The table below lists the density of states near the Fermi level, net spin moment per atom and work function of 6 films with (010) faces, calculated with revPBE in SIESTA 5.4.2. The geometries were taken from an earlier relaxation carried out with PBE.

| crystal | crystal structure | film | DOS within 0.2 eV of the Fermi level (states/eV per atom) | net moment per atom (μB) | work function (eV) |
|---|---|---|---|---|---|
| FeCo(010) | Cmme | 6.0 Å | 0.96 | 2.3 | 4.513 |
| Fe3Sb4P2(010) | – | 10 Å, P at the surface | 0.62 | 0.2 | 4.455 |
| TiRuO4(010) | Cmmm | 6.7 Å | 0.55 | 0.3 | 5.655 |
| FeSb2(010) | – | 10 Å, Sb at the surface | 0.76 | 0.5 | 4.496 |
| Fe3Sn2Sb4(010) | – | 10 Å, Sn at the surface | 0.85 | 0.6 | 3.836 |
| Fe3Sb4As2(010) | – | 10 Å, As at the surface | 0.75 | 0.5 | 4.637 |

A higher density of states near the Fermi level mostly goes together with a larger net spin moment per atom in this table. The tendency does not hold for Fe3Sb4P2(010) and TiRuO4(010): with 0.62 states/eV per atom the density of states near the Fermi level of Fe3Sb4P2(010) is higher than the 0.55 states/eV per atom of TiRuO4(010), while the net spin moment per atom of Fe3Sb4P2(010), 0.2 μB, is smaller than that of TiRuO4(010), 0.3 μB. No crystal in the table exceeds the net spin moment per atom of FeCo(010), which is 2.3 μB, and none falls below that of Fe3Sb4P2(010), which is 0.2 μB.